For 7 crystals of space group C2/m, we calculated the net spin moment per atom and volume per atom with PBE in VASP, and the results are listed in the table.

| crystal | net moment per atom (μB) | volume per atom (Å³) |
|---|---|---|
| Ba3Ni4Sn8 | 0.00 | 25.1 |
| Zr3NiSi3 | 0.00 | 16.6 |
| V6Ni11B4C | 0.03 | 10.3 |
| Mg2Mn2In7Ni11 | 0.38 | 15.1 |
| NbCr3C4 | 0.54 | 9.4 |
| CrPdO2 | 0.00 | 11.4 |
| Ca3Zn2Fe2P4 | 0.00 | 19.0 |

A larger volume per atom usually goes with a smaller net spin moment per atom in this table. This is a tendency, and it has exceptions. A counterexample is Mg2Mn2In7Ni11, which has a larger volume per atom than V6Ni11B4C (15.1 Å³ against 10.3 Å³) and still a net spin moment per atom that is larger (0.38 μB against 0.03 μB). Of all the crystals listed, Ba3Ni4Sn8 has the largest volume per atom (25.1 Å³) and NbCr3C4 the smallest (9.4 Å³). PBE usually gives volumes slightly larger than measured, and so densities slightly too low.